## Calculated formation energy, mean nearest-neighbour distance and density for crystals of space group Fd-3m

The formation energy, mean nearest-neighbour distance and density given here for 7 crystals of space group Fd-3m were obtained by calculation, using LDA as implemented in Quantum ESPRESSO. Please keep in mind that the mean atomic mass follows from the formula alone and did not come out of the calculations.

```
crystal  mean atomic mass (u)  formation energy (eV/atom)  mean nearest-neighbour distance (Å)  density (g/cm³)
RbNb2O6                  40.8                     -2.6401                                 2.10              4.4
RbMo2O6                  41.5                     -2.3174                                 2.05              4.7
V2C                      38.0                     -0.4248                                 1.98              6.0
RbW2O6                   61.0                     -2.4452                                 2.06              6.8
TaAgO3                   67.4                     -2.1561                                 2.09              8.2
TiW                     115.9                     -0.0681                                 2.71             12.6
WMo                     139.9                     -0.0076                                 2.70             15.2
```

The highest formation energy in the table belongs to WMo, at -0.0076 eV/atom. The lowest belongs to RbNb2O6, at -2.6401 eV/atom. As a general tendency, the formation energy is higher where the density is higher. Not every pair follows the trend. RbW2O6, whose density is higher than that of RbMo2O6 (6.8 g/cm³ versus 4.7 g/cm³), has a formation energy of -2.4452 eV/atom, which is lower than the -2.3174 eV/atom found for RbMo2O6. Volumes calculated with LDA tend to be slightly smaller than measured ones. The densities are therefore slightly too high.